# Computed values of volume per atom, Fermi velocity and density of states near the Fermi level across crystals with the fcc structure

The following table contains 10 crystals with the fcc structure. For each, the volume per atom, Fermi velocity and density of states near the Fermi level were computed with optB88-vdW in SIESTA 5.4.2.

| crystal | volume per atom (Å³) | mean Fermi velocity (×10⁵ m/s) | DOS within 0.2 eV of the Fermi level (states/eV per atom) |
|---|---|---|---|
| Ag | 17.546 | 14.379 | 0.26 |
| Cu | 11.701 | 11.421 | 0.29 |
| Mg | 22.783 | 11.114 | 0.49 |
| Re | 15.027 | 7.310 | 0.89 |
| Ir | 14.673 | 7.646 | 0.97 |
| Ta | 18.658 | 5.609 | 1.23 |
| Hf | 21.953 | 4.718 | 1.48 |
| Ni | 10.750 | 2.818 | 1.68 |
| La | 35.874 | 4.402 | 1.78 |
| Pd | 15.352 | 2.701 | 2.23 |

As a rule, the crystals whose density of states near the Fermi level is higher are those whose Fermi velocity is lower. The tendency is not without exceptions. The tendency does not hold for Ir and Re: with 0.97 states/eV per atom the density of states near the Fermi level of Ir is higher than the 0.89 states/eV per atom of Re, while the Fermi velocity of Ir, 7.646 ×10⁵ m/s, is higher than that of Re, 7.310 ×10⁵ m/s.